We use VASP 6.6.1 to calculate, with TM, the minimum direct gap and formation energy of 6 crystals that contain zirconium. The table collects the results.

<table>
<tr><th>crystal</th><th>minimum direct gap (eV)</th><th>formation energy (eV/atom)</th></tr>
<tr><td>ZrGeO3 (cubic perovskite)</td><td>1.79</td><td>-2.115</td></tr>
<tr><td>MgZrTlIr (F-43m)</td><td>1.12</td><td>-0.281</td></tr>
<tr><td>Zr2N2O (I4/mmm)</td><td>2.04</td><td>-2.119</td></tr>
<tr><td>MgZrAlIr (F-43m)</td><td>1.50</td><td>-0.624</td></tr>
<tr><td>SrSc2ZrO6 (P4/mmm)</td><td>1.39</td><td>-2.988</td></tr>
<tr><td>MgZrInIr (F-43m)</td><td>1.37</td><td>-0.513</td></tr>
</table>

The minimum direct gap and the formation energy mostly move in opposite directions in this table. The tendency fails for ZrGeO3 against SrSc2ZrO6: the minimum direct gap of ZrGeO3 is larger (1.79 eV versus 1.39 eV), and still its formation energy is higher (-2.115 eV/atom versus -2.988 eV/atom).